The values in this table are minimum direct gaps for 10 crystals of space group R3m that contain sulfur, calculated in GPAW at the LDA level. Before these calculations, the structures had been relaxed with a different method, rev-vdW-DF2. The mean atomic mass in the table is not a calculated result. It follows directly from the formula.

| crystal | minimum direct gap (eV) | mean atomic mass (u) |
|---|---|---|
| SrGeS3 | 0.4 | 51.29 |
| GeS | 0.4 | 52.34 |
| SrSnS3 | 0.6 | 60.50 |
| ZnSnSeS | 0.8 | 73.78 |
| MgPbS2 | 1.6 | 73.91 |
| Ge2TeS | 0.6 | 76.23 |
| WS2 | 1.9 | 82.65 |
| ZnPbS2 | 1.5 | 84.17 |
| Bi2SO2 | 1.5 | 96.40 |
| HgPbS2 | 0.8 | 117.98 |

- The minimum direct gap and the mean atomic mass broadly move together here. A larger minimum direct gap usually means a higher mean atomic mass, though not in every case.
- MgPbS2 goes against this. Its minimum direct gap is larger than that of HgPbS2 (1.6 eV against 0.8 eV), yet its mean atomic mass is lower (73.91 u against 117.98 u).
- The 3 crystals that contain germanium have a mean minimum direct gap of 0.5 eV, while the rest average 1.2 eV.